Data set of point defects in crystals that contain cadmium with maximum gap near the Fermi level, change in volume per atom and distance to the site's neighbours

The data set covers 8 point defects in crystals that contain cadmium. For each of them it gives the maximum gap near the Fermi level, change in volume per atom and distance to the site's neighbours, calculated with PBE using GPAW 26.7.0.

```
crystal     crystal structure                                           defect  max. gap near the Fermi level (eV)  change in volume (%)  mean distance to neighbours (Å)
CdF2                 fluorite                       Bi-doped, cell of 24 atoms                                 3.1                   4.6                            2.375
Cd2SeS                   P3m1                                         5.56% Sb                                 1.0                   1.5                            2.786
ZnCd2SeS2                Imm2                                           10% In                                 0.7                   1.3                            2.569
MgCd6Te6Se                 Cm                                         8.33% In                                 0.5                   1.3                            2.877
CaCdF4                   Pmmn                       Ag-doped, cell of 24 atoms                                 2.4                   0.6                            2.406
Ga2CdSe4                   C2  10% Si, +1.5% biaxial strain in the (110) plane                                 1.2                   0.3                            2.378
Zn2Cd3Te5                Imm2                                           20% Cl                                 0.2                  -0.2                            2.706
Ga2CdTe4                  I-4                       Cu-doped, cell of 35 atoms                                 1.0                  -2.2                            2.609
```

On the whole, distance to the site's neighbours and maximum gap near the Fermi level move in opposite directions: where the distance to the site's neighbours is larger, the maximum gap near the Fermi level tends to be smaller. For Cd2SeS with 5.56% Sb and ZnCd2SeS2 with 10% In the tendency is reversed: distance to the site's neighbours 2.786 Å against 2.569 Å, maximum gap near the Fermi level 1.0 eV against 0.7 eV, so Cd2SeS with 5.56% Sb has the larger distance to the site's neighbours but the larger maximum gap near the Fermi level. Of all entries, Bi-doped CdF2 has the largest maximum gap near the Fermi level (3.1 eV) and Zn2Cd3Te5 with 20% Cl the smallest (0.2 eV).